**Calculated densities of states near the Fermi level of crystals of space group P2_13**

The following table gives densities of states near the Fermi level for 6 crystals of space group P2_13. The values were obtained with PBE, as implemented in FLEUR MaX-R8.1. Structural relaxation was done separately, with PBEsol, before these calculations. Mean atomic masses are obtained from the chemical formula, not from the calculations.

| crystal | mean atomic mass (u) | DOS within 0.2 eV of the Fermi level (states/eV per atom) |
|---|---|---|
| GaPt | 132 | 0.21 |
| PtSi | 112 | 0.23 |
| BeAu | 103 | 0.23 |
| PdSi | 67 | 0.32 |
| NiSi | 43 | 0.33 |
| CrSi | 40 | 1.05 |

The density of states near the Fermi level and the mean atomic mass tend to run in opposite directions: a higher density of states near the Fermi level usually comes with a lower mean atomic mass. In this set, GaPt has the lowest density of states near the Fermi level, 0.21 states/eV per atom, and CrSi the highest, 1.05 states/eV per atom.